**Formation energy, shear modulus and elastic constant C33 for a set of crystals of space group P-6m2**

The following table collects the calculated formation energy, shear modulus and elastic constant C33 of 9 crystals of space group P-6m2. The calculations were carried out in SIESTA 5.4.2 at the PW91 level.

```
crystal   formation energy (eV/atom)  shear modulus (GPa)  C33 (GPa)
NbMoN2                         -0.85               142.64     591.13
ScV2BrN2                       -1.19                58.87     374.13
TaInO2                         -1.92                54.46     210.46
Ge2SnC                          0.52                50.36     176.92
Ge2PbC                          0.68                37.46     126.96
MgCdAsCl                       -0.74                15.79     106.50
Na3BrCl2                       -1.98                 8.99      56.22
KHfPBr2                        -1.33                 8.76      71.75
K10IN3                         -0.01                 5.30      29.74
```

The highest elastic constant C33 in the table belongs to NbMoN2, with 591.13 GPa, and the lowest to K10IN3, with 29.74 GPa. A higher elastic constant C33 goes, as a rule, with a higher shear modulus. A counterexample is provided by KHfPBr2 and Na3BrCl2. The elastic constant C33 is 71.75 GPa for KHfPBr2 and 56.22 GPa for Na3BrCl2, so that of KHfPBr2 is higher. The shear modulus is 8.76 GPa for KHfPBr2 and 8.99 GPa for Na3BrCl2, so that of KHfPBr2 is lower. Of the crystals listed, 3 contain nitrogen. Their mean elastic constant C33 is 331.67 GPa, while that of the others is 124.80 GPa.